On the density of states near the Fermi level and mean nearest-neighbour distance of films with (010) faces

Set out below are the density of states near the Fermi level and mean nearest-neighbour distance of 8 films with (010) faces. Every value was calculated with VASP 6.6.1, using PBEsol.

| crystal | crystal structure | film | DOS within 0.2 eV of the Fermi level (states/eV per atom) | mean nearest-neighbour distance (Å) |
|---|---|---|---|---|
| TaWMo(010) | Fmm2 | 6.8 Å | 0.950 | 2.712 |
| WMo2(010) | Fmmm | 8.9 Å | 0.907 | 2.657 |
| ReWMo(010) | – | 9 Å, Re at the surface | 0.929 | 2.632 |
| FeSb2(010) | Pnnm | 9.7 Å | 0.745 | 2.523 |
| Fe2Sb3As(010) | – | 13 Å, As at the surface | 0.631 | 2.433 |
| Hf4CN3(010) | C2/m | 6.4 Å | 0.486 | 2.136 |
| Ta3CN2(010) | Imm2 | 13.5 Å | 0.369 | 2.054 |
| TiWO4(010) | Cmmm | 10.3 Å | 0.654 | 1.934 |

The density of states near the Fermi level ranges from 0.369 states/eV per atom for Ta3CN2(010) to 0.950 states/eV per atom for TaWMo(010). On the whole, crystals with a larger mean nearest-neighbour distance also have a higher density of states near the Fermi level, though the tendency is not without exceptions. Compare Hf4CN3(010) with TiWO4(010): the mean nearest-neighbour distance is larger for Hf4CN3(010) (2.136 Å, against 1.934 Å), whereas the density of states near the Fermi level is lower (0.486 states/eV per atom, against 0.654 states/eV per atom). A mean density of states near the Fermi level of 0.929 states/eV per atom is found for the 3 crystals that contain molybdenum, and one of 0.577 states/eV per atom for the remaining crystals.